The net spin moments per atom of crystals of 5 elements from calculations

Below, the table shows the net spin moments per atom of 6 crystals of 5 elements, as we calculate them with LDA in Quantum ESPRESSO. The crystal structures come from an earlier relaxation with PBEsol. Unlike the other columns, the mean atomic mass is not a calculated result but follows from the formula. Calculations of this kind do not show whether all of these crystals can be made, and some of them exist only on paper.

```
crystal        structure  net moment per atom (μB)  mean atomic mass (u)
ZnCd2CuGe2O8          Pm                     0.071                  44.8
TiNbVWO8              Pm                     0.149                  42.0
BaSrLaRuO6            R3                     0.298                  56.1
AlGaCo2Cu2Ru2       P4mm                     0.379                  68.0
Al8Co3NiCu3Pt       Pmm2                     0.001                  52.3
SrZrRuPbO6           I-4                     0.195                  58.3
```

AlGaCo2Cu2Ru2 has the largest net spin moment per atom in the table (0.379 μB), and Al8Co3NiCu3Pt has the smallest net spin moment per atom (0.001 μB). Crystals with a higher mean atomic mass tend to have a larger net spin moment per atom as well. The trend breaks for Al8Co3NiCu3Pt and TiNbVWO8. Although the mean atomic mass of Al8Co3NiCu3Pt is higher (52.3 u, compared with 42.0 u for TiNbVWO8), the net spin moment per atom of Al8Co3NiCu3Pt is smaller (0.001 μB, compared with 0.149 μB). Taking the 3 crystals that contain ruthenium as one group, we obtain a mean net spin moment per atom of 0.291 μB. The other crystals give 0.074 μB.